**Formation energy and mean nearest-neighbour distance for a set of crystals of space group Aem2**

For 12 crystals of space group Aem2, the formation energy and mean nearest-neighbour distance were calculated with PET-MAD-S 1.6 using UPET 0.3.1, and the results are collected in the following table. The mean atomic mass in the table is not a result of the calculations but follows from the formula.

```
crystal,formation energy (eV/atom),mean nearest-neighbour distance (Å),mean atomic mass (u)
SrHfBi2Sb2,-0.3814,3.07,155
Cu2HgGeTe4,-0.0986,2.59,114
Al3In3Sb2AsP3,-0.4026,2.50,70
MgZnSnSe4,-0.8232,2.50,75
CdAg2SnSe2S2,-0.3560,2.49,84
GaAuGeTe4,-0.1345,2.63,121
AlIn3SbP3,-0.3680,2.48,73
CdGeAs2,-0.1144,2.46,84
AlIn3AsP3,-0.4490,2.46,67
ZnCu2GeSe4,-0.4350,2.40,73
ZnCu2GeS4,-0.5886,2.26,49
GaCuTeS,-0.4590,2.39,73
```

SrHfBi2Sb2 has the largest mean nearest-neighbour distance in the table, 3.07 Å, and ZnCu2GeS4 the smallest mean nearest-neighbour distance, 2.26 Å. A tendency can be seen for the mean atomic mass to be higher in crystals whose mean nearest-neighbour distance is larger. Al3In3Sb2AsP3 and CdGeAs2 run against this tendency: the mean nearest-neighbour distance of Al3In3Sb2AsP3 is larger (2.50 Å against 2.46 Å), yet its mean atomic mass is lower (70 u against 84 u).

Some of these crystals exist only on paper, and calculations like these do not show which of them can be made.